**Crystals that contain gold and their calculated density of states near the Fermi level and formation energy**

We calculated the density of states near the Fermi level and formation energy of 11 crystals that contain gold using PBE as implemented in Quantum ESPRESSO, and the results are collected in the following table. The mean atomic mass given in the table follows from the composition alone and does not depend on the calculations.

| crystal | mean atomic mass (u) | DOS within 0.2 eV of the Fermi level (states/eV per atom) | formation energy (eV/atom) |
|---|---|---|---|
| Ca2AlAuO4 (P4/mmm) | 46.0 | 0.2 | −1.83 |
| AlGa2AuP4 (Pm) | 60.9 | 0.3 | −0.25 |
| MgAuN (half-Heusler) | 78.4 | 0.3 | 0.37 |
| Li2AgAu (Heusler) | 79.7 | 0.3 | −0.41 |
| Mn2NiAu (P4/mmm) | 91.4 | 0.7 | −0.02 |
| LiAu (CsCl type) | 102.0 | 0.2 | −0.54 |
| In4AuSb5 (R3m) | 126.5 | 0.4 | −0.04 |
| InAu2BiSb2 (R3m) | 160.2 | 0.4 | −0.05 |
| Au2PbBiP (Amm2) | 168.2 | 0.4 | 0.12 |
| AgAu4 (Immm) | 179.2 | 0.3 | −0.03 |
| NbAu7 (Im-3m) | 184.0 | 1.4 | 0.18 |

Across the table, the density of states near the Fermi level generally follows the formation energy: where the formation energy is higher, the density of states near the Fermi level is usually higher too. Not all pairs follow the trend. For MgAuN, the formation energy is higher than for In4AuSb5 (0.37 eV/atom against −0.04 eV/atom), while the density of states near the Fermi level of MgAuN (0.3 states/eV per atom) is lower than that of In4AuSb5 (0.4 states/eV per atom). The formation energy ranges from −1.83 eV/atom for Ca2AlAuO4 to 0.37 eV/atom for MgAuN.